**Films with (11-20) faces and their minimum direct gap, electron affinity and ionisation energy**

We calculate the minimum direct gap, electron affinity and ionisation energy of 9 films with (11-20) faces with PBE+D3(BJ) in CP2K, and the following table reports the results. All structures enter these calculations after a prior relaxation with LDA.

```
crystal	crystal structure	film	minimum direct gap (eV)	electron affinity (eV)	ionisation energy (eV)
Al4C3(11-20)	R-3m	5.0 Å	0.379	4.3	4.50
GaInSb2(11-20)	R3m	4.4 Å	1.348	3.8	4.84
LiBSe2(11-20)	P3m1	5.3 Å	1.213	4.0	5.04
ZnTe(11-20)	wurtzite	8.5 Å	2.293	2.8	5.07
Hg3TeS2(11-20)	P3m1	8.5 Å	0.745	4.4	5.13
Hg2TeSe(11-20)	P3m1	6.6 Å	1.147	4.1	5.21
Cd2TeS(11-20)	P3m1	8.6 Å	1.719	3.8	5.48
ZnSiN2(11-20)	R3m	6.1 Å	1.512	4.1	5.58
La2AlGaO6(11-20)	R-3	8.1 Å	3.396	2.9	6.20
```

The table shows a general tendency for the minimum direct gap to drop as the electron affinity grows. Compare ZnSiN2(11-20) with LiBSe2(11-20). The electron affinity of ZnSiN2(11-20) is larger (4.1 eV against 4.0 eV), while its minimum direct gap is larger (1.512 eV against 1.213 eV). La2AlGaO6(11-20) shows the largest minimum direct gap in the table (3.396 eV), while Al4C3(11-20) shows the smallest (0.379 eV).